# Calculated formation energy, lattice parameter a, maximum zone-centre phonon frequency without LO shift and density for crystals with the wurtzite structure

The values in the following table are the formation energy, lattice parameter a, maximum zone-centre phonon frequency without LO shift and density of 8 crystals with the wurtzite structure. I obtained them from LAK calculations carried out in VASP.

```
crystal,formation energy (eV/atom),a (Å),"max. phonon at Γ, no LO shift (cm⁻¹)",density (g/cm³)
BN,-1.26,2.56,1150,3.4
AlP,-0.75,3.88,447,2.3
GaN,-0.70,3.22,691,5.9
BP,-0.48,3.20,824,2.9
GaAs,-0.47,4.06,282,5.0
InAs,-0.45,4.39,200,5.2
InN,-0.20,3.59,565,6.6
BAs,-0.08,3.40,708,5.1
```

I find the largest lattice parameter a for InAs and the smallest for BN, at 4.39 Å and 2.56 Å respectively. I see a general tendency for the lattice parameter a to be smaller in crystals whose maximum zone-centre phonon frequency without LO shift is higher.

The tendency does not hold for BAs and GaN: with 708 cm⁻¹ the maximum zone-centre phonon frequency without LO shift of BAs is higher than the 691 cm⁻¹ of GaN, while the lattice parameter a of BAs, 3.40 Å, is larger than that of GaN, 3.22 Å. In the series BN 2.56 Å, BP 3.20 Å, BAs 3.40 Å a single element is replaced by the next one down its group each time, and each replacement raises the lattice parameter a.